Density of states near the Fermi level and maximum atomic spin moment of point defects in crystals that contain strontium

In this example, 7 point defects in crystals that contain strontium are compared. Their density of states near the Fermi level and maximum atomic spin moment were calculated with PBEsol, using Quantum ESPRESSO.

| crystal | crystal structure | defect | DOS within 0.4 eV of the Fermi level (states/eV per atom) | max. spin moment of an atom (μB) |
|---|---|---|---|---|
| Sr2TiReO6 | Fm-3m | La-doped, cell of 40 atoms | 0.4 | 0.607 |
| SrMn2As2 | P-3m1 | P-doped, cell of 30 atoms | 0.8 | 2.297 |
| SrMn2P2 | P-3m1 | P vacancy, cell of 29 atoms | 0.8 | 2.484 |
| SrRuO3 | Imma | 8.33% N | 0.5 | 0.770 |
| Sr3CrN3 | P6_3/m | Cu-doped, cell of 28 atoms | 0.2 | 0.045 |
| Sr2NbRuO6 | I4/m | Nb-on-Sr antisite, cell of 30 atoms | 0.2 | 0.015 |
| SrCo2P2 | I4/mmm | 10% Sb | 0.7 | 0.420 |

A mean density of states near the Fermi level of 0.4 states/eV per atom is found for the 3 crystals that contain oxygen, and one of 0.6 states/eV per atom for all the others. A higher density of states near the Fermi level mostly goes with a larger maximum atomic spin moment in this table, but not in every case. The trend does not hold everywhere. Compared with La-doped Sr2TiReO6, SrCo2P2 with 10% Sb has a higher density of states near the Fermi level (0.7 states/eV per atom against 0.4 states/eV per atom), but its maximum atomic spin moment is smaller (0.420 μB against 0.607 μB).